The table lists the outward shift of the neighbours and maximum shift of a host atom of 12 point defects in crystals that contain silicon. The values were calculated with Tersoff in LAMMPS.

```
crystal  crystal structure                                                                     defect  mean outward shift of neighbours (Å)  max. shift of a host atom (Å)
Si7Ge5                P3m1                                 Ge vacancy (site 4 of 5), cell of 35 atoms                                  -0.1                          0.639
SiGe7                 P3m1                          Si-on-Ge antisite (site 5 of 7), cell of 32 atoms                                   0.0                          0.034
SiC                    R3m  C-on-Si antisite, −1% biaxial strain in the (111) plane, cell of 54 atoms                                  -0.2                          0.213
SiGe2                 Imma                Si-on-Ge antisite (next to 2 Ge and 2 Si), cell of 30 atoms                                   0.0                          0.035
Si3Ge                 P3m1                          Si-on-Ge antisite (site 3 of 3), cell of 48 atoms                                   0.0                          0.035
Si2Ge                   Pm                                 Ge vacancy (site 4 of 4), cell of 23 atoms                                   0.1                          0.194
Si4C                  C2/m                           C-on-Si antisite (site 2 of 4), cell of 30 atoms                                  -0.3                          0.365
Si3Ge2                 R3m                       Ge vacancy (next to 1 Ge and 3 Si), cell of 29 atoms                                  -0.6                          2.509
SiGe                    Pm                          Si-on-Ge antisite (site 8 of 8), cell of 32 atoms                                   0.0                          0.038
Si3C                 P-4m2       C vacancy, +1.2% biaxial strain in the (001) plane, cell of 31 atoms                                   0.0                          0.255
Si11Ge3                R3m                                Si vacancy (site 5 of 11), cell of 41 atoms                                  -0.6                          2.472
SiGe11                P3m1                                Ge vacancy (site 6 of 11), cell of 47 atoms                                   0.2                          0.163
```

The table shows a tendency. The larger the maximum shift of a host atom, the smaller the outward shift of the neighbours, in most cases. The Ge vacancy in SiGe11 goes against this tendency when set beside the Si-on-Ge antisite in SiGe7. Its maximum shift of a host atom is larger (0.163 Å against 0.034 Å). Its outward shift of the neighbours is larger (0.2 Å against 0.0 Å). The smallest maximum shift of a host atom is found for the Si-on-Ge antisite in SiGe7, with 0.034 Å. The largest is found for the Ge vacancy in Si3Ge2, with 2.509 Å.